**Results for crystals that contain nickel, mean nearest-neighbour distance and density**

This log entry collects the mean nearest-neighbour distance and density of 10 crystals that contain nickel, calculated at the PET-OMat-S level in UPET. The mean atomic mass is not a calculated result but follows directly from the formula.

```
crystal     structure  mean atomic mass (u)  mean nearest-neighbour distance (Å)  density (g/cm³)
MgFe4NiO8         R3m                    31                               1.9794            4.665
ScNi6C2S2          Pm                    44                               1.9834            5.451
NiPdRu6Si4         Pm                    74                               2.4472            9.314
Co3Ni3Pd           R3                    66                               2.4651            9.472
Al2FeNi       Heusler                    42                               2.4848            5.923
NiRuMo           C2/m                    85                               2.5744           10.454
Al3NiW           I4mm                    65                               2.5950            7.579
MnInNiCu       P4/nmm                    73                               2.6280            8.493
InNi2Sb        P4/mmm                    88                               2.7673            9.008
In2NiAg3           Pm                   102                               2.8220            9.396
```

On the whole, mean nearest-neighbour distance and mean atomic mass rise together. Where the mean nearest-neighbour distance is larger, the mean atomic mass is mostly higher too. Compared with NiPdRu6Si4, Al3NiW has a larger mean nearest-neighbour distance, 2.5950 Å against 2.4472 Å, and nevertheless a lower mean atomic mass, 65 u against 74 u. Of all entries, In2NiAg3 comes out with the largest mean nearest-neighbour distance (2.8220 Å) and MgFe4NiO8 with the smallest mean nearest-neighbour distance (1.9794 Å).